**Exercise: longitudinal speed of sound, Fermi velocity and lattice parameter a for a set of crystals with the half-Heusler structure that contain tin**

We begin with a table of 10 crystals with the half-Heusler structure that contain tin, giving the longitudinal speed of sound, Fermi velocity and lattice parameter a of each as calculated with PBEsol in the program VASP.

| crystal | longitudinal speed of sound (km/s) | mean Fermi velocity (×10⁵ m/s) | a (Å) |
|---|---|---|---|
| InNiSn | 4.25 | 9.3 | 6.141 |
| MgZnSn | 4.06 | 9.1 | 6.359 |
| InPtSn | 3.73 | 10.5 | 6.403 |
| MgAuSn | 3.73 | 10.1 | 6.416 |
| LuZnSn | 3.41 | 6.4 | 6.431 |
| MgAgSn | 3.95 | 10.0 | 6.442 |
| YPdSn | 4.21 | 2.7 | 6.552 |
| InAuSn | 3.13 | 10.9 | 6.601 |
| LuCdSn | 2.80 | 6.3 | 6.752 |
| LuHgSn | 2.52 | 6.1 | 6.780 |

Looking down the longitudinal speed of sound column, the values run from 2.52 km/s for LuHgSn up to 4.25 km/s for InNiSn. As a general tendency, where the lattice parameter a is larger, the longitudinal speed of sound is lower. Compare YPdSn with InPtSn. The lattice parameter a of YPdSn is larger (6.552 Å against 6.403 Å), while its longitudinal speed of sound is higher (4.21 km/s against 3.73 km/s).